The substitution energy and maximum atomic spin moment of tin-doped crystals

Here the calculated substitution energy and maximum atomic spin moment are shown for 6 tin-doped crystals. The values come from r2SCAN calculations carried out in VASP 6.6.1.

| crystal | crystal structure | defect | substitution energy (eV) | max. spin moment of an atom (μB) |
|---|---|---|---|---|
| V2O3 | R-3c | Sn-doped, cell of 40 atoms | 3.3 | 1.970 |
| CdTe | zinc blende | Sn-doped, cell of 32 atoms | 1.5 | 0.460 |
| Cs2AlAgCl6 | Fm-3m | Sn-doped, cell of 40 atoms | 2.7 | 0.264 |
| Ga2SeS2 | I4_1md | Sn-doped, cell of 30 atoms | 1.9 | 0.221 |
| Ca2Nb2O7 | Fd-3m | Sn-doped, cell of 44 atoms | 5.2 | 0.210 |
| LaAsO4 | I4_1/a | Sn-doped, cell of 24 atoms | 2.3 | 0.133 |

The values in the table do not show any clear tendency linking the substitution energy with the maximum atomic spin moment. The highest substitution energy in the table belongs to Sn-doped Ca2Nb2O7 (5.2 eV), and the lowest to Sn-doped CdTe (1.5 eV).